Crystals of space group Im-3m, calculated density, density of states near the Fermi level and lattice parameter a

The table lists the density, density of states near the Fermi level and lattice parameter a of 6 crystals of space group Im-3m, as calculated with r2SCAN+rVV10 in the unnamed plane-wave code.

```
crystal   density (g/cm³)  DOS within 0.2 eV of the Fermi level (states/eV per atom)   a (Å)
AlNi4Ge3              8.2                                                       0.36  5.7895
GaNi4Ge3              8.8                                                       0.36  5.8105
InNi4Ge3              9.0                                                       0.44  5.9443
Fe4Co3Pd              8.7                                                       0.69  5.7740
Fe4Co3Pt             10.2                                                       0.76  5.7882
Fe4Co3Ni              8.4                                                       0.79  5.6578
```

When the crystals are compared by density of states near the Fermi level, those with the higher values are mostly found to have a smaller lattice parameter a. InNi4Ge3 and AlNi4Ge3 go against this. Although the density of states near the Fermi level of InNi4Ge3 (0.44 states/eV per atom) is higher than that of AlNi4Ge3 (0.36 states/eV per atom), a larger lattice parameter a is obtained for InNi4Ge3: 5.9443 Å against 5.7895 Å. Averaged over the 3 crystals that contain germanium, the density of states near the Fermi level is 0.39 states/eV per atom. For the remaining crystals, the average is 0.75 states/eV per atom.